For 6 crystals of space group P3m1, the minimum direct gap and mean nearest-neighbour distance were calculated with r2SCAN+rVV10, using VASP, and are collected in the following table. Whether all of these crystals can actually be made is not shown by such calculations, and some exist only on paper.

```
crystal    minimum direct gap (eV)  mean nearest-neighbour distance (Å)
Ag2PbBiI                      0.72                                2.932
Ag2PbSbI                      0.96                                2.863
Ag2PbAsI                      0.99                                2.743
Ag2PbPI                       1.04                                2.671
HfSnSe2S2                     1.62                                2.603
GeSe                          1.17                                2.549
```

Where the minimum direct gap is larger, the mean nearest-neighbour distance is mostly smaller. An exception is seen with HfSnSe2S2 and GeSe: HfSnSe2S2 has the larger minimum direct gap (1.62 eV against 1.17 eV), yet its mean nearest-neighbour distance (2.603 Å) is larger than that of GeSe (2.549 Å). When one element is exchanged for heavier members of the same group, as in Ag2PbPI 1.04 eV, Ag2PbAsI 0.99 eV, Ag2PbSbI 0.96 eV, Ag2PbBiI 0.72 eV, the minimum direct gap falls at each step.